# Table of change in volume per atom, substitution energy and distance to the site's neighbours for point defects in crystals that contain tungsten

For 15 point defects in crystals that contain tungsten, the table gives the change in volume per atom, substitution energy and distance to the site's neighbours as calculated in UPET at the PET-OMat-S level.

| crystal | crystal structure | defect | change in volume (%) | substitution energy (eV) | mean distance to neighbours (Å) |
|---|---|---|---|---|---|
| HfW2 | cubic Laves | Na-doped, cell of 24 atoms | 0.385 | 4.416 | 3.208 |
| WSiGe | P4/nmm | As-doped, cell of 24 atoms | 0.979 | 0.968 | 2.692 |
| ZrWC | P3m1 | Mo-doped, cell of 27 atoms | -1.529 | 0.846 | 2.181 |
| NbWSi3Ge | Pm | Ga-doped, cell of 24 atoms | 0.829 | 0.750 | 2.730 |
| Zr4WC5 | R-3m | Ti-doped, cell of 40 atoms | -0.762 | 0.276 | 2.257 |
| W3MoSi8 | Cmmm | Al-doped, cell of 36 atoms | 0.410 | 0.126 | 2.652 |
| W3Si5Ge | Fmm2 | Al-doped, cell of 27 atoms | 0.530 | 0.063 | 2.671 |
| TiWC2 | R-3m | B-doped, cell of 52 atoms | 0.349 | -0.028 | 2.186 |
| W2C | P-31m | Mo-doped, cell of 27 atoms | -0.062 | -0.269 | 2.123 |
| W | bcc | Nb-doped, cell of 32 atoms | 0.344 | -0.286 | 2.778 |
| WMoN2 | P6_3/mmc | Mn-doped, cell of 32 atoms | -0.773 | -0.442 | 2.215 |
| WS3 | ReO3 type | V-doped, cell of 32 atoms | -0.824 | -0.499 | 2.312 |
| WN | P6_3/mmc | Mn-doped, cell of 32 atoms | -0.888 | -0.529 | 2.201 |
| WB2 | P6_3/mmc | Ta-doped, cell of 48 atoms | 0.359 | -0.877 | 2.366 |
| WC | WC type | N-doped, cell of 36 atoms | -0.144 | -0.879 | 2.214 |

Crystals with a larger distance to the site's neighbours mostly have a larger change in volume per atom as well. The tendency does not hold for V-doped WS3 and B-doped TiWC2. Although V-doped WS3 has a larger distance to the site's neighbours (2.312 Å against 2.186 Å), its change in volume per atom of -0.824 % is smaller than the 0.349 % of B-doped TiWC2. The distance to the site's neighbours ranges from 2.123 Å for Mo-doped W2C to 3.208 Å for Na-doped HfW2. With a distance to the site's neighbours of 2.186 Å for B-doped TiWC2 and 2.215 Å for Mn-doped WMoN2, the two are close, yet their changes in volume per atom differ: 0.349 % against -0.773 %. All defects here are neutral, and their energies are for atoms exchanged with the pure elements.